Calculated Young's modulus, minimum optical phonon frequency, maximum zone-centre phonon frequency without LO shift and elastic constant C12 of crystals of space group P-3m1

This section collects the Young's modulus, minimum optical phonon frequency, maximum zone-centre phonon frequency without LO shift and elastic constant C12 of 15 crystals of space group P-3m1. Every value was obtained from rigid-ion Morse calculations carried out in LAMMPS.

<table>
<tr><th>crystal</th><th>Young's modulus (GPa)</th><th>min. optical phonon at Γ (cm⁻¹)</th><th>max. phonon at Γ, no LO shift (cm⁻¹)</th><th>C12 (GPa)</th></tr>
<tr><td>Ba2SrO3</td><td>83.0</td><td>80.5</td><td>437</td><td>35.5</td></tr>
<tr><td>Sr2CaO3</td><td>121.9</td><td>110.4</td><td>506</td><td>50.3</td></tr>
<tr><td>SnSiO4</td><td>73.2</td><td>-218.2</td><td>1100</td><td>64.2</td></tr>
<tr><td>TiSiO4</td><td>95.5</td><td>-173.9</td><td>1113</td><td>82.9</td></tr>
<tr><td>Sr2Li2Mg2O5</td><td>123.1</td><td>90.6</td><td>730</td><td>92.4</td></tr>
<tr><td>BaSr2Sn3O9</td><td>230.6</td><td>98.6</td><td>829</td><td>93.0</td></tr>
<tr><td>Ba2SrSn3O9</td><td>229.9</td><td>96.4</td><td>808</td><td>93.2</td></tr>
<tr><td>Ca2MgO3</td><td>164.0</td><td>158.8</td><td>626</td><td>96.6</td></tr>
<tr><td>Ba3ZrSn2O9</td><td>237.9</td><td>105.9</td><td>844</td><td>97.7</td></tr>
<tr><td>Ba3Ti2SnO9</td><td>223.7</td><td>116.6</td><td>757</td><td>101.3</td></tr>
<tr><td>Sr3Ti2SnO9</td><td>236.4</td><td>115.9</td><td>836</td><td>102.7</td></tr>
<tr><td>Sr3ZrTi2O9</td><td>234.7</td><td>109.1</td><td>899</td><td>110.1</td></tr>
<tr><td>MgNi2O3</td><td>276.6</td><td>149.1</td><td>714</td><td>111.1</td></tr>
<tr><td>Ca2ZnO3</td><td>143.7</td><td>80.2</td><td>634</td><td>112.0</td></tr>
<tr><td>CoNi5O6</td><td>280.2</td><td>86.7</td><td>717</td><td>113.0</td></tr>
</table>

Among all entries, the highest elastic constant C12 is found for CoNi5O6 and the lowest elastic constant C12 for Ba2SrO3, with values of 113.0 GPa and 35.5 GPa respectively. Sorting the crystals by Young's modulus reveals a general tendency for the elastic constant C12 to be higher where the Young's modulus is higher.

A counterexample is provided by Ba3ZrSn2O9, whose Young's modulus of 237.9 GPa is higher than the 143.7 GPa of Ca2ZnO3, while its elastic constant C12 of 97.7 GPa is lower than that of Ca2ZnO3, which is 112.0 GPa. Comparing Sr2CaO3 with Sr2Li2Mg2O5 is instructive here: their Young's modulus differs only slightly, 121.9 GPa against 123.1 GPa, while their elastic constant C12 is clearly different, 50.3 GPa against 92.4 GPa. Negative entries in the phonon frequencies listed here should be read as imaginary frequencies, and their presence means that the structure is not stable in the form considered.